## Computed values of density and density of states near the Fermi level for crystals that contain tantalum

Calculated values of the density and density of states near the Fermi level are given below for 13 crystals that contain tantalum. They were obtained with LDA, using VASP 6.6.1. The mean atomic mass is included for comparison. It is obtained from the formula rather than from the calculations.

```
crystal	mean atomic mass (u)	density (g/cm³)	DOS within 0.2 eV of the Fermi level (states/eV per atom)
Ta3Cu4 (I4/mmm)	113.9	13.71	0.70
TaSi3Ge4 (P-43m)	69.5	5.25	0.44
HfTaCN (P3m1)	96.4	14.12	0.65
TaNbMo2 (Pmmm)	116.4	12.05	0.62
TiTaIr2 (P4/mmm)	153.3	17.11	0.67
TaSiC2 (Pmm2)	58.3	8.60	0.36
TaP (P6_3/mmc)	106.0	11.43	0.45
K2TaNbSe6 (P4/mmm)	82.6	5.44	0.44
TaO2 (P6_3/mmc)	71.0	9.79	0.85
TaNbRu6 (P4/mmm)	110.0	12.98	1.11
TaWSe2S2 (P-6m2)	97.8	8.55	0.47
TaNbAlMo3 (Cmm2)	98.1	10.41	0.50
Ta3Co3Si2Ge (P-6)	94.3	12.02	0.77
```

The highest density in the table is found for TiTaIr2 (17.11 g/cm³), and the lowest density for TaSi3Ge4 (5.25 g/cm³). The density tends to be higher where the mean atomic mass is higher. An exception is provided by TaNbMo2 and HfTaCN. The mean atomic mass is higher for TaNbMo2, at 116.4 u compared with 96.4 u, yet the density of TaNbMo2 is lower, at 12.05 g/cm³ compared with 14.12 g/cm³. The lower density of TaNbMo2, whose atoms are the heavier, is explained by the volume per atom. For TaNbMo2 it amounts to 16.044 Å³, whereas for HfTaCN it is 11.334 Å³.